# Ionisation energy and band gap across single layers

The table lists the ionisation energy and band gap of 6 single layers, calculated with AM05 in SIESTA. Before these calculations, the crystal structures were relaxed with PBEsol.

| crystal | ionisation energy (eV) | band gap (eV) |
|---|---|---|
| ScSbSe3 | 5.546 | 0.58 |
| In2Se5 | 5.364 | 1.27 |
| BiSbS3 | 6.113 | 1.11 |
| In2Te5 | 4.855 | 1.14 |
| YSbS3 | 6.019 | 1.82 |
| BiSbTe3 | 5.004 | 0.81 |

The largest band gap in the table belongs to YSbS3 (1.82 eV), the smallest to ScSbSe3 (0.58 eV). Comparing ionisation energy with band gap across the table reveals no clear pattern.